## Calculated volume per atom and band gap of crystals of space group Pmmm that contain oxygen

The 13 crystals of space group Pmmm that contain oxygen in the table below are compared by their volume per atom and band gap, which were computed with GPAW at the PBEsol level. Unlike the other columns, the mean atomic mass was not calculated but taken from the formula of each crystal.

```
crystal     volume per atom (Å³)  mean atomic mass (u)  band gap (eV)
SiGePb2O8                   11.5                  53.6          0.000
TaRuO4                      11.1                  57.7          0.000
Ba2ScCu3O7                  12.6                  47.9          0.000
Si3SnO8                      9.0                  27.6          3.058
BaSrZrSnO6                  14.0                  53.1          3.583
KNaTaNbO6                   12.5                  43.2          1.825
HfV3O8                      10.5                  38.3          0.000
Nb2RuWO8                    11.2                  49.9          0.000
HfTi2VO8                    10.8                  37.8          0.000
Ge3SnO8                     10.2                  38.7          1.025
CdFeTeO                     17.8                  78.0          0.000
HfSiSn2O8                   11.3                  47.7          1.617
NbVCr2O8                    10.1                  31.3          0.000
```

The volume per atom ranges from 9.0 Å³ for Si3SnO8, which has the smallest volume per atom, up to 17.8 Å³ for CdFeTeO, which has the largest volume per atom. The mean atomic mass and the volume per atom appear to be linked, since a higher mean atomic mass generally comes with a larger volume per atom in this set.

An example that breaks the trend is TaRuO4, whose mean atomic mass of 57.7 u is higher than the 47.9 u of Ba2ScCu3O7, but whose volume per atom of 11.1 Å³ is smaller than the 12.6 Å³ of Ba2ScCu3O7. The same kind of deviation also appears for Nb2RuWO8 and KNaTaNbO6. Although Nb2RuWO8 has the higher mean atomic mass, with 49.9 u compared to 43.2 u for KNaTaNbO6, its volume per atom is smaller, at 11.2 Å³ against 12.5 Å³.